# Survey of density of states near the Fermi level and Fermi velocity across crystals of two elements

The density of states near the Fermi level and Fermi velocity tabulated here were calculated for 11 crystals of two elements. The calculations used rSCAN and were run in GPAW 26.7.0. Prior to these calculations, all structures had been relaxed using PBEsol. Mean atomic masses are included for reference. They are fixed by the composition and do not come from the calculations.

| crystal | DOS within 0.2 eV of the Fermi level (states/eV per atom) | mean atomic mass (u) | mean Fermi velocity (×10⁵ m/s) |
|---|---|---|---|
| Li3In (I4/mmm) | 0.35 | 33.9 | 7.802 |
| NiO (zinc blende) | 0.72 | 37.3 | 2.083 |
| TiSi (Cmmm) | 0.50 | 38.0 | 4.669 |
| CoGe (R-3m) | 0.74 | 65.8 | 3.778 |
| MoGe2 (I4/mmm) | 0.17 | 80.4 | 4.156 |
| CoPd (R-3m) | 1.02 | 82.7 | 3.905 |
| ZnAg (CsCl type) | 0.23 | 86.6 | 14.743 |
| InAg3 (P-3m1) | 0.28 | 109.6 | 11.335 |
| TaMo2 (I4/mmm) | 0.41 | 124.3 | 8.143 |
| TaW2 (I4/mmm) | 0.36 | 182.9 | 8.144 |
| HfAu2 (I4/mmm) | 0.46 | 190.8 | 3.141 |

As a rule, though not without exceptions, the crystals with a higher Fermi velocity are those with a lower density of states near the Fermi level. One departure from the trend involves TaW2 and MoGe2. The Fermi velocity is 8.144 ×10⁵ m/s for TaW2 and 4.156 ×10⁵ m/s for MoGe2, whereas the density of states near the Fermi level is 0.36 states/eV per atom and 0.17 states/eV per atom respectively, so the density of states near the Fermi level of TaW2 is higher despite its higher Fermi velocity. At 1.02 states/eV per atom, the density of states near the Fermi level of CoPd exceeds that of every other entry, and at 0.17 states/eV per atom, the density of states near the Fermi level of MoGe2 is below all the rest.